The table below lists the work function, mean nearest-neighbour distance and surface energy of 15 films with (101) faces, all calculated with PBE in Quantum ESPRESSO 7.5.

| crystal | crystal structure | film | work function (eV) | mean nearest-neighbour distance (Å) | surface energy (J/m²) |
|---|---|---|---|---|---|
| CuO(101) | P4_2/mmc | 5.1 Å | 5.6 | 1.86 | 0.456 |
| Ca3Cu2Cl2O4(101) | I4/mmm | 7.6 Å | 5.3 | 2.21 | 0.734 |
| WSi2(101) | I4/mmm | 9.0 Å | 5.0 | 2.57 | 2.127 |
| Pt2Si(101) | I4/mmm | 9.9 Å | 4.9 | 2.42 | 1.246 |
| Ni2B(101) | I4/mcm | 6.5 Å | 4.9 | 2.02 | 2.258 |
| YCo2B2(101) | I4/mmm | 13.3 Å | 4.8 | 2.14 | 2.477 |
| Co2NiSi6(101) | I4/mmm | 3.7 Å | 4.8 | 2.30 | 1.535 |
| CuRh2(101) | I4/mcm | 3.7 Å | 4.8 | 2.51 | 1.531 |
| MoGe2(101) | I4/mmm | 9.3 Å | 4.8 | 2.65 | 1.526 |
| PtSi4(101) | P4/nbm | 7.3 Å | 4.6 | 2.42 | 0.762 |
| Al2Cu(101) | I4/mcm | 3.8 Å | 4.4 | 2.48 | 1.142 |
| Zn2AlNi3(101) | P4/mmm | 5.3 Å | 4.3 | 2.41 | 1.780 |
| In2Ni(101) | I4/mcm | 6.3 Å | 4.2 | 2.62 | 0.688 |
| PdPb2(101) | I4/mcm | 9.1 Å | 3.9 | 2.88 | 0.500 |
| Tl2Au(101) | I4/mcm | 11.4 Å | 3.6 | 2.97 | 0.265 |

The work function and the mean nearest-neighbour distance broadly move in opposite directions: a larger work function usually comes with a smaller mean nearest-neighbour distance. WSi2(101) and Zn2AlNi3(101) go against this tendency: with a work function of 5.0 eV, WSi2(101) exceeds Zn2AlNi3(101) (4.3 eV) in this respect, yet its mean nearest-neighbour distance, 2.57 Å, is larger than that of Zn2AlNi3(101), 2.41 Å. The same holds for MoGe2(101) relative to Al2Cu(101), where the work function is larger for MoGe2(101) (4.8 eV versus 4.4 eV) while the mean nearest-neighbour distance is larger for MoGe2(101), at 2.65 Å against 2.48 Å. Across the table, the mean nearest-neighbour distance ranges from 1.86 Å for CuO(101) to 2.97 Å for Tl2Au(101).